### Calculated elastic constant C12, elastic constant C44 and Poisson's ratio for a set of crystals of two elements

Listed below are 9 crystals of two elements together with their elastic constant C12, elastic constant C44 and Poisson's ratio. These quantities were computed with AM05, and the calculations were run in VASP.

\begin{tabular}{lrrr}
\hline
crystal & C12 (GPa) & C44 (GPa) & Poisson's ratio \\
\hline
SnTe (rock salt) & 2.09 & 16.7 & 0.2298 \\
SnC (zinc blende) & 99.19 & 116.7 & 0.2377 \\
SnSe (rock salt) & 10.16 & 19.0 & 0.2526 \\
SnS (rock salt) & 14.62 & 20.0 & 0.2647 \\
WO3 (ReO3 type) & 46.22 & 69.7 & 0.2736 \\
CoPt3 (Cu3Au type) & 216.40 & 135.8 & 0.3213 \\
InIr3 (Cu3Au type) & 245.82 & 145.3 & 0.3438 \\
Y2Se3 (P-3m1) & 53.05 & 36.1 & 0.3941 \\
PtAs (NiAs type) & 141.23 & 13.8 & 0.4200 \\
\hline
\end{tabular}

A higher Poisson's ratio is, for the most part, accompanied by a higher elastic constant C12. One deviation concerns SnS and SnC. The Poisson's ratio is higher for SnS, at 0.2647 against 0.2377, but the elastic constant C12 of SnS, 14.62 GPa, is lower than that of SnC, 99.19 GPa. Descending one group of the periodic table in a single element gives the series SnS 0.2647, SnSe 0.2526, SnTe 0.2298, along which the Poisson's ratio decreases throughout.